This table holds the calculated mean nearest-neighbour distance and density of 8 crystals of space group P3m1. The calculations were done in Quantum ESPRESSO at the PBEsol level.

| crystal | mean nearest-neighbour distance (Å) | density (g/cm³) |
|---|---|---|
| Ti2NbW3N6 | 2.153 | 11.5 |
| HfSnPbC | 2.442 | 10.2 |
| YInO3 | 2.206 | 6.5 |
| ZnGeN2 | 1.874 | 6.0 |
| Si2Sn3C3 | 2.168 | 5.6 |
| GaIn3P4 | 2.475 | 4.7 |
| ZrSiGe2 | 2.465 | 4.4 |
| CaMg2SbAs | 2.801 | 3.7 |

On the whole, a larger mean nearest-neighbour distance tends to come with a lower density. This does not hold for HfSnPbC and ZnGeN2. The mean nearest-neighbour distance of HfSnPbC is larger (2.442 Å against 1.874 Å), but its density of 10.2 g/cm³ is higher than the 6.0 g/cm³ of ZnGeN2. HfSnPbC has a mean nearest-neighbour distance of 2.442 Å and GaIn3P4 one of 2.475 Å, nearly the same. The density, however, comes out as 10.2 g/cm³ for HfSnPbC and 4.7 g/cm³ for GaIn3P4. Looking at the mean nearest-neighbour distance column, the values range from 1.874 Å for ZnGeN2 up to 2.801 Å for CaMg2SbAs.